Longitudinal speed of sound, Poisson's ratio and density calculated for crystals of four elements

The following table contains calculated values of longitudinal speed of sound, Poisson's ratio and density for 6 crystals of four elements. The calculations were carried out in SevenNet 0.13.0 with SevenNet-0.

```
crystal      structure  longitudinal speed of sound (km/s)  Poisson's ratio  density (g/cm³)
AlGaCdSe4          I-4                               3.247             0.27              4.6
LiGaSeS     I2_12_12_1                               4.052             0.29              3.5
Sr5Sb2PO12         P-1                               5.674             0.30              5.4
HfTiCrN3          Imm2                               6.560             0.35              8.7
Zn2PbTe2Se          Cm                               2.523             0.36              5.8
NbAlCoIr          P4mm                               5.579             0.43             11.1
```

When the crystals are compared in pairs, the one with the higher density usually also has the higher Poisson's ratio. The trend does not hold everywhere. Compared with LiGaSeS, AlGaCdSe4 has a higher density (4.6 g/cm³ against 3.5 g/cm³), but its Poisson's ratio is lower (0.27 against 0.29). A mean Poisson's ratio of 0.31 is found for the 3 crystals that contain selenium, and one of 0.36 for all the others.